Entries: 13 selenium vacancies in crystals that contain selenium. Columns: defect formation energy and density of states near the Fermi level, as calculated with rev-vdW-DF2 in Quantum ESPRESSO.

| crystal | crystal structure | defect | defect formation energy (eV) | DOS within 0.4 eV of the Fermi level (states/eV per atom) |
|---|---|---|---|---|
| NbW3Se8 | Pmm2 | Se vacancy (site 4 of 4), cell of 23 atoms | 2.80 | 0.208 |
| TiMo3Se4S4 | Pmm2 | Se vacancy (next to 1 Mo and 2 Ti), cell of 23 atoms | 1.74 | 0.225 |
| TaNbW2Se8 | Pmm2 | Se vacancy (site 1 of 4), cell of 23 atoms | 2.46 | 0.240 |
| TaMo3Se4S4 | P3m1 | Se vacancy (site 2 of 4), cell of 35 atoms | 2.86 | 0.250 |
| HfWSe2S2 | P3m1 | Se vacancy (next to 3 Hf), cell of 23 atoms | 2.09 | 0.258 |
| TiSn2Se6 | C2/m | Se vacancy (next to 3 Sn), cell of 26 atoms | 0.56 | 0.321 |
| Ta2PdSe6 | C2/m | Se vacancy (site 3 of 3), cell of 26 atoms | 2.69 | 0.326 |
| ScGeSbSe4 | R3m | Se vacancy (next to 3 Ge), cell of 27 atoms | 2.42 | 0.360 |
| TiWSe4 | P-6m2 | Se vacancy (next to 3 W), cell of 23 atoms | 3.46 | 0.391 |
| TiMoSe2S2 | P3m1 | Se vacancy (next to 3 Mo), cell of 23 atoms | 3.14 | 0.439 |
| Nb2W2Te3Se5 | P3m1 | Se vacancy (site 3 of 5), cell of 35 atoms | 3.50 | 0.461 |
| NbWSe3S | P3m1 | Se vacancy (site 2 of 3), cell of 23 atoms | 3.38 | 0.474 |
| NbMoSe4 | P-6m2 | Se vacancy (next to 3 Mo), cell of 23 atoms | 3.28 | 0.519 |

The density of states near the Fermi level and the defect formation energy tend to rise together, with some exceptions. The comparison between the Se vacancy in TiSn2Se6 and the Se vacancy in NbW3Se8 breaks the pattern. The density of states near the Fermi level is 0.321 states/eV per atom for the Se vacancy in TiSn2Se6 and 0.208 states/eV per atom for the Se vacancy in NbW3Se8, but the defect formation energy of the Se vacancy in TiSn2Se6, 0.56 eV, is lower than the 2.80 eV found for the Se vacancy in NbW3Se8. The Se vacancy in TaMo3Se4S4 and the Se vacancy in ScGeSbSe4 give one more exception. Although the density of states near the Fermi level of the Se vacancy in ScGeSbSe4 is higher (0.360 states/eV per atom compared with 0.250 states/eV per atom), the defect formation energy of the Se vacancy in ScGeSbSe4 is lower: 2.42 eV compared with 2.86 eV for the Se vacancy in TaMo3Se4S4. The density of states near the Fermi level is highest for the Se vacancy in NbMoSe4 and lowest for the Se vacancy in NbW3Se8, at 0.519 states/eV per atom and 0.208 states/eV per atom. Defect energies are for neutral defects, with atoms exchanged with the pure elements.